Calculated effective electron mass and effective hole mass for crystals of space group R3m that contain chlorine

Listed below are effective electron mass and effective hole mass of 9 crystals of space group R3m that contain chlorine. All values were calculated with PBEsol using VASP.

\begin{tabular}{lrr}
\hline
crystal & electron mass (mₑ) & hole mass (mₑ) \\
\hline
Na2Zr3Cl8 & 2.8 & 2.231 \\
Na2Hf3Cl8 & 0.9 & 1.574 \\
Cs4NaLiGa2Cl12 & 0.7 & 1.775 \\
CsRb3Li2In2Cl12 & 0.7 & 1.508 \\
NaAsNCl & 0.5 & 0.669 \\
Cs2SnBr3Cl3 & 0.4 & 1.065 \\
Li2Ag2BrCl3 & 0.3 & 0.940 \\
Cs2SnI3Cl3 & 0.3 & 0.575 \\
Cs2Tl2I3Cl3 & 0.2 & 0.676 \\
\hline
\end{tabular}

Where the effective electron mass is larger, the effective hole mass is mostly larger too. An exception is NaAsNCl. Its effective electron mass, 0.5 mₑ, is larger than that of Li2Ag2BrCl3, 0.3 mₑ, but its effective hole mass, 0.669 mₑ, is smaller than the 0.940 mₑ of Li2Ag2BrCl3.